The table below lists 10 crystals that contain nickel with their density and mean nearest-neighbour distance, all calculated with vdW-DF-cx in SIESTA.

| crystal | structure | density (g/cm³) | mean nearest-neighbour distance (Å) |
|---|---|---|---|
| CoNiSn8 | C222 | 7.829 | 2.6999 |
| Zr2Ni | I4/mcm | 7.493 | 2.6828 |
| Ni2AgSn | Heusler | 9.834 | 2.6620 |
| Mn2NiPt | Pmmm | 11.345 | 2.5653 |
| NiGe2 | Cmce | 7.496 | 2.4992 |
| Fe3Ni2 | P4/mmm | 8.728 | 2.4429 |
| YNi2Si2 | I4/mmm | 5.913 | 2.4409 |
| NiAgAsCl | R3m | 6.478 | 2.4182 |
| NiSe2 | CdI2 type | 6.578 | 2.4147 |
| FeNiP2S6 | C2 | 3.334 | 2.1500 |

Broadly speaking, the crystals whose mean nearest-neighbour distance is larger are also the ones whose density is higher. For CoNiSn8 against Mn2NiPt it works the other way: the larger mean nearest-neighbour distance belongs to CoNiSn8 (2.6999 Å against 2.5653 Å), but the density of CoNiSn8 is lower (7.829 g/cm³ against 11.345 g/cm³). Of all the crystals listed, CoNiSn8 has the largest mean nearest-neighbour distance at 2.6999 Å, while FeNiP2S6 has the smallest at 2.1500 Å.